The formation energy, lattice parameter a and density of crystals of space group Pm-3m

Calculations with vdW-DF-cx in SIESTA provided the formation energy, lattice parameter a and density of 10 crystals of space group Pm-3m, which are listed in the table below. The column with the mean atomic mass is derived from the formula and not from any calculation.

| crystal | formation energy (eV/atom) | a (Å) | density (g/cm³) | mean atomic mass (u) |
|---|---|---|---|---|
| Ni3PtSi8 | -0.346 | 5.543 | 5.8 | 49.65 |
| Ba3PbO | -1.634 | 5.440 | 6.6 | 127.04 |
| Sr3PbO | -1.717 | 5.130 | 6.0 | 97.21 |
| Ca3TlN | -0.879 | 4.885 | 4.8 | 67.72 |
| Ca3BiN | -1.305 | 4.859 | 5.0 | 68.64 |
| Ca3SbN | -1.376 | 4.820 | 3.8 | 51.20 |
| Ca3PbO | -1.773 | 4.816 | 5.1 | 68.69 |
| Na3LiH4 | -0.313 | 4.721 | 1.3 | 9.99 |
| HfTa3C4 | -0.837 | 4.489 | 14.1 | 96.17 |
| NaLi3H4 | -0.393 | 4.313 | 1.0 | 5.98 |

- With -0.313 eV/atom, the formation energy of Na3LiH4 is the highest in the table. That of Ca3PbO, -1.773 eV/atom, is the lowest.
- For most pairs of crystals, the one with the higher formation energy has the lower mean atomic mass.
- One counterexample is HfTa3C4, whose formation energy of -0.837 eV/atom is higher than that of Ca3SbN (-1.376 eV/atom). Its mean atomic mass of 96.17 u is nevertheless higher than the 51.20 u found for Ca3SbN.
- In the series Ca3PbO -1.773 eV/atom, Sr3PbO -1.717 eV/atom, Ba3PbO -1.634 eV/atom, one element is replaced by the next heavier member of its group, and the formation energy rises at each step.